Calculated with LDA in VASP, the change in volume per atom, density of states near the Fermi level and distance to the site's neighbours of 10 point defects in crystals that contain magnesium are collected in the table below.

| crystal | crystal structure | defect | change in volume (%) | DOS within 0.4 eV of the Fermi level (states/eV per atom) | mean distance to neighbours (Å) |
|---|---|---|---|---|---|
| BaMg14Ga | Amm2 | 1.79% Sn | -0.1 | 0.48 | 3.191 |
| Mg5Al3 | C2 | 20% Cd | -1.1 | 0.40 | 3.003 |
| Li4Mg3Cd | R-3m | 16.7% Au | -5.0 | 0.36 | 2.938 |
| MgAl2InSi2 | Pmn2_1 | Sn-doped, cell of 24 atoms | 3.1 | 0.35 | 2.916 |
| MgAg2 | Immm | Li-doped, cell of 27 atoms | -0.6 | 0.27 | 2.833 |
| MgAl2Ir | Heusler | Cu-doped, cell of 32 atoms | -1.0 | 0.26 | 2.541 |
| MgB2 | P6/mmm | O-doped, cell of 24 atoms | 3.7 | 0.21 | 1.798 |
| MgHfP2 | R-3m | Se-doped, cell of 28 atoms | 0.6 | 0.19 | 2.727 |
| MgTiB4 | P6/mmm | 6.25% C | -1.2 | 0.19 | 1.678 |
| Mg2SnPCl3 | P4/mmm | Si-doped, cell of 28 atoms | 0.6 | 0.10 | 2.677 |

By and large, density of states near the Fermi level increases along with distance to the site's neighbours across these crystals. Against the tendency, Se-doped MgHfP2 shows a larger distance to the site's neighbours than Cu-doped MgAl2Ir (2.727 Å vs. 2.541 Å), while its density of states near the Fermi level is lower (0.19 states/eV per atom vs. 0.26 states/eV per atom). The highest density of states near the Fermi level in the table belongs to BaMg14Ga with 1.79% Sn (0.48 states/eV per atom), the lowest to Si-doped Mg2SnPCl3 (0.10 states/eV per atom).